Results for carbon vacancies: outward shift of the neighbours, density of states near the Fermi level and maximum shift of a host atom

We calculated the outward shift of the neighbours, density of states near the Fermi level and maximum shift of a host atom of 11 carbon vacancies with r2SCAN, using the unnamed code. The results are collected in the table.

| crystal | crystal structure | defect | mean outward shift of neighbours (Å) | DOS within 0.4 eV of the Fermi level (states/eV per atom) | max. shift of a host atom (Å) |
|---|---|---|---|---|---|
| Zr2W2C3 | R3m | C vacancy (site 1 of 3), cell of 27 atoms | 0.01 | 0.37 | 0.043 |
| Ti3WC4 | R-3m | C vacancy (next to 3 Ti and 3 W), cell of 31 atoms | 0.06 | 0.25 | 0.075 |
| WMoC | P2_12_12 | C vacancy (next to 4 Mo and 2 W), cell of 23 atoms | -0.05 | 0.51 | 0.064 |
| TaNbCN | Pmm2 | C vacancy (next to 2 Nb and 4 Ta), cell of 31 atoms | 0.05 | 0.44 | 0.051 |
| TaC | rock salt | C vacancy, cell of 31 atoms | 0.02 | 0.30 | 0.021 |
| Nb2AlC | P6_3/mmc | C vacancy, cell of 31 atoms | 0.01 | 0.39 | 0.021 |
| Zr3Ta2C5 | R-3m | C vacancy (site 2 of 3), cell of 29 atoms | 0.12 | 0.24 | 0.170 |
| WMo2C3 | P-6m2 | C vacancy (next to 6 Mo), cell of 23 atoms | 0.02 | 0.32 | 0.029 |
| NbW2Mo2C5 | P3m1 | C vacancy (next to 6 Mo), cell of 39 atoms | 0.03 | 0.31 | 0.043 |
| Ta6C2N | P312 | C vacancy (site 1 of 2), cell of 26 atoms | -0.01 | 0.41 | 0.031 |
| TaNbC2 | R-3m | C vacancy, cell of 27 atoms | 0.10 | 0.35 | 0.109 |

The density of states near the Fermi level ranges from 0.24 states/eV per atom for the C vacancy in Zr3Ta2C5 to 0.51 states/eV per atom for the C vacancy in WMoC. On the whole, a larger outward shift of the neighbours goes together with a lower density of states near the Fermi level in this table. Compare the C vacancy in TaNbCN with the C vacancy in Zr2W2C3. The outward shift of the neighbours of the C vacancy in TaNbCN is larger (0.05 Å against 0.01 Å), while its density of states near the Fermi level is higher (0.44 states/eV per atom against 0.37 states/eV per atom), contrary to the tendency.